### The density of states near the Fermi level and substitution energy of antimony-doped crystals

Using GPAW and r2SCAN, I worked out the density of states near the Fermi level and substitution energy of 6 antimony-doped crystals. The results are gathered in the table.

| crystal | crystal structure | defect | DOS within 0.4 eV of the Fermi level (states/eV per atom) | substitution energy (eV) |
|---|---|---|---|---|
| V3Si | Pm-3n | Sb-doped, cell of 32 atoms | 1.1 | 0.953 |
| Si5Ge2Sn | P3m1 | Sb-doped, cell of 32 atoms | 0.2 | 0.831 |
| Ti3Ta2Si3 | Ama2 | Sb-doped, cell of 32 atoms | 0.7 | 1.492 |
| Si3Ge2C | P3m1 | Sb-doped, cell of 24 atoms | 0.1 | 1.081 |
| Li7Pb2 | Cmmm | Sb-doped, cell of 36 atoms | 0.2 | −1.125 |
| Si | I4_1/amd | Sb-doped, cell of 48 atoms | 0.4 | 0.720 |

There is no obvious pattern connecting the density of states near the Fermi level with the substitution energy in this set. All defects here are neutral, and I give their energies for atoms exchanged with the pure elements.